**Table of minimum optical phonon frequency and density for crystals of three elements**

The table lists the minimum optical phonon frequency and density of 15 crystals of three elements, all calculated with PET-OMAD-S in UPET 0.3.1.

```
crystal,structure,min. optical phonon at Γ (cm⁻¹),density (g/cm³)
TiSi5N8,F-43m,274.8,4.1
ZrHf3N4,Pm-3m,142.4,12.4
ZnCO3,R-3c,141.7,4.5
SiSn3C4,P-43m,130.8,6.3
TaWMo3,Cm,121.3,13.7
LaAlO3,cubic perovskite,111.4,6.5
Sc4GaN5,R-3m,98.0,4.9
Ge3Sn3N8,R-3m,96.9,7.0
ScInAu2,Heusler,72.6,12.3
Mg3SbP,Pmm2,70.5,3.0
Ca2InSb,Amm2,57.6,4.5
Si4Ge5Sn,I-4m2,45.5,4.4
MgHgSe2,R3m,27.8,5.8
ZnPb3Se4,P3m1,-31.6,6.4
TeSeO6,P6/mmm,-201.8,4.5
```

Sorting by density leaves the minimum optical phonon frequency without a recognisable pattern.

Read the negative frequencies in this table as imaginary ones. An imaginary phonon frequency signals that the structure is not stable in its present form.